For 15 crystals that contain arsenic, the Debye temperature, estimated Vickers hardness and Poisson's ratio were obtained from PET-OMat-S+D3(BJ) calculations carried out in UPET, and the results are compiled below.

```
crystal         structure  elastic Debye temperature (K)  estimated Vickers hardness (GPa)  Poisson's ratio
In5Sb2As3              C2                         211.04                               3.3           0.3017
In3SbAs2               Cm                         211.37                               3.3           0.3060
Ga2In2Sb3As            Cm                         221.60                               3.6           0.2867
InAs          zinc blende                         234.77                               3.9           0.2945
In3AsP2              Pmm2                         265.54                               4.3           0.2971
Al2InSbAs2          I-4m2                         284.35                               4.5           0.2862
AlGaIn4As3P3           Cm                         287.89                               4.7           0.2884
Ga5InAs6             P3m1                         292.79                               5.2           0.2699
AlGaInAs3              Pm                         293.07                               4.9           0.2821
AlGa4InAs6             R3                         305.86                               5.4           0.2641
Al4Sb2AsP           I-42m                         341.63                               5.2           0.2784
Al5InAs6             C222                         347.84                               5.6           0.2740
Ga2AsP                 Cm                         362.83                               6.7           0.2524
InBAsP                R3m                         364.91                               6.6           0.2617
B3AsP2               Imm2                         859.79                              21.3           0.1404
```

With 0.3060, the Poisson's ratio of In3SbAs2 is the highest in the set. The lowest Poisson's ratio, 0.1404, is calculated for B3AsP2. As a general tendency, crystals whose estimated Vickers hardness is higher have a lower Poisson's ratio. An exception is provided by In3AsP2 and Ga2In2Sb3As: In3AsP2 has the higher estimated Vickers hardness (4.3 GPa against 3.6 GPa), yet its Poisson's ratio is higher (0.2971 against 0.2867). Whether all of these crystals can be synthesised is not established by calculations of this kind, and some are known only in theory.